Table of mean nearest-neighbour distance, longitudinal speed of sound and elastic constant C11 for crystals of two elements

Calculations with vdW-DF-C09 in SIESTA gave mean nearest-neighbour distance, longitudinal speed of sound and elastic constant C11 for 12 crystals of two elements. The table collects the results. No calculation enters the mean atomic mass. It is fixed by the composition.

```json
[
  {"crystal": "WMo", "structure": "CsCl type", "mean atomic mass (u)": 140, "mean nearest-neighbour distance (Å)": 2.7290, "longitudinal speed of sound (km/s)": 5.8, "C11 (GPa)": 532},
  {"crystal": "IrO2", "structure": "Pa-3", "mean atomic mass (u)": 75, "mean nearest-neighbour distance (Å)": 1.9931, "longitudinal speed of sound (km/s)": 6.4, "C11 (GPa)": 498},
  {"crystal": "VRh3", "structure": "Cu3Au type", "mean atomic mass (u)": 90, "mean nearest-neighbour distance (Å)": 2.6629, "longitudinal speed of sound (km/s)": 6.8, "C11 (GPa)": 445},
  {"crystal": "RhW", "structure": "WC type", "mean atomic mass (u)": 143, "mean nearest-neighbour distance (Å)": 2.7266, "longitudinal speed of sound (km/s)": 5.4, "C11 (GPa)": 444},
  {"crystal": "Al2Ru", "structure": "I4/mmm", "mean atomic mass (u)": 52, "mean nearest-neighbour distance (Å)": 2.5987, "longitudinal speed of sound (km/s)": 7.4, "C11 (GPa)": 294},
  {"crystal": "WS3", "structure": "ReO3 type", "mean atomic mass (u)": 70, "mean nearest-neighbour distance (Å)": 2.3270, "longitudinal speed of sound (km/s)": 6.0, "C11 (GPa)": 243},
  {"crystal": "HfZn2", "structure": "cubic Laves", "mean atomic mass (u)": 103, "mean nearest-neighbour distance (Å)": 2.7036, "longitudinal speed of sound (km/s)": 4.6, "C11 (GPa)": 232},
  {"crystal": "AgAu", "structure": "P4/mmm", "mean atomic mass (u)": 152, "mean nearest-neighbour distance (Å)": 2.8738, "longitudinal speed of sound (km/s)": 3.6, "C11 (GPa)": 210},
  {"crystal": "Ge3C", "structure": "P3m1", "mean atomic mass (u)": 57, "mean nearest-neighbour distance (Å)": 2.1450, "longitudinal speed of sound (km/s)": 5.2, "C11 (GPa)": 136},
  {"crystal": "MgAg", "structure": "CsCl type", "mean atomic mass (u)": 66, "mean nearest-neighbour distance (Å)": 2.8472, "longitudinal speed of sound (km/s)": 4.5, "C11 (GPa)": 99},
  {"crystal": "Li2Se", "structure": "antifluorite", "mean atomic mass (u)": 31, "mean nearest-neighbour distance (Å)": 2.6000, "longitudinal speed of sound (km/s)": 4.8, "C11 (GPa)": 64},
  {"crystal": "In2Te5", "structure": "I4/m", "mean atomic mass (u)": 124, "mean nearest-neighbour distance (Å)": 2.8875, "longitudinal speed of sound (km/s)": 2.7, "C11 (GPa)": 56}
]
```

The elastic constant C11 and the longitudinal speed of sound tend to rise together in this table. Compare WMo with Al2Ru. The elastic constant C11 of WMo is higher: 532 GPa against 294 GPa. The longitudinal speed of sound of WMo is lower: 5.8 km/s against 7.4 km/s.